## Computed volume per atom, minimum direct gap and density of crystals of space group P3m1

For 18 crystals of space group P3m1, the volume per atom, minimum direct gap and density given below were computed with GPAW at the PBEsol+D3(BJ) level.

```
crystal,volume per atom (Å³),minimum direct gap (eV),density (g/cm³)
MgCdSe2,26.22,1.392,4.666
Al2GaP3,20.08,2.158,2.985
Ca2SbI,35.94,1.807,3.798
Ga2SeS,21.83,1.122,4.763
SnC,15.57,0.967,6.973
CaZn2SeS2,22.86,1.687,3.800
Cd3SnTeSe3,30.27,0.631,5.627
B3AsP2,11.98,2.592,3.910
AlGa2P3,20.11,1.972,3.570
Ga8Te2Se3S3,23.31,0.547,5.103
SiC,10.23,2.744,3.253
MgZn2SeS2,20.77,1.846,3.973
Ga3AsP2,20.85,1.287,4.592
Ba2SbI,48.05,1.341,4.521
Zn2SeS,20.13,1.526,4.986
GeC,11.82,3.229,5.947
GaInN2,13.34,0.342,6.615
ZnCdSe2,24.30,0.731,5.736
```

Of all entries, GeC shows the largest minimum direct gap, 3.229 eV, whereas the minimum direct gap of GaInN2, 0.342 eV, is the smallest. Crystals with a higher density tend to have a smaller minimum direct gap.

One departure from the trend concerns GeC and Ba2SbI: the density of GeC is higher (5.947 g/cm³ versus 4.521 g/cm³), yet its minimum direct gap (3.229 eV) is larger than that of Ba2SbI (1.341 eV). For the 3 entries that contain carbon, the mean minimum direct gap amounts to 2.313 eV, as against 1.399 eV for the rest. For SiC 2.744 eV, GeC 3.229 eV, SnC 0.967 eV, the minimum direct gap follows no single direction across the steps down the group.